## Table of formation energy, minimum direct gap and maximum zone-centre phonon frequency without LO shift for crystals of space group Pnma

In the table I have put together the formation energy, minimum direct gap and maximum zone-centre phonon frequency without LO shift of 14 crystals of space group Pnma. I calculated every value myself in the unnamed plane-wave code at the PBEsol level.

```
crystal,formation energy (eV/atom),minimum direct gap (eV),"max. phonon at Γ, no LO shift (cm⁻¹)"
Cu2HIO,-0.409,0.546,3483.7
BaZrS3,-1.914,0.590,362.7
CuBiS2,-0.327,0.643,324.3
LaInSe3,-1.235,0.885,202.0
CuSbS2,-0.300,0.908,342.6
Ag2HIO,-0.405,1.388,3556.7
LaLuSe3,-1.918,1.651,206.2
LuTa3O9,-3.065,2.774,893.8
YTa3O9,-3.098,2.804,893.1
LaTa3O9,-3.106,2.825,890.3
HfO2,-3.475,3.291,690.0
ThO2,-3.831,3.418,594.8
LaLuO3,-3.542,4.103,624.1
YAlO3,-3.428,5.695,715.7
```

When I compared the formation energy with the minimum direct gap, a higher formation energy was most of the time linked to a smaller minimum direct gap. I noticed at least one case that does not fit. With -0.300 eV/atom, the formation energy of CuSbS2 is higher than the -0.409 eV/atom of Cu2HIO, but the minimum direct gap of CuSbS2 is larger, at 0.908 eV against 0.546 eV.

The 9 crystals that contain oxygen have a mean minimum direct gap of 2.983 eV, while the others have a mean of 0.935 eV. I found that HfO2 and YAlO3 are very close in formation energy, with -3.475 eV/atom and -3.428 eV/atom, while the minimum direct gap is 3.291 eV for the first and 5.695 eV for the second. Of all the crystals in the table, YAlO3 has the largest minimum direct gap (5.695 eV) and Cu2HIO the smallest (0.546 eV).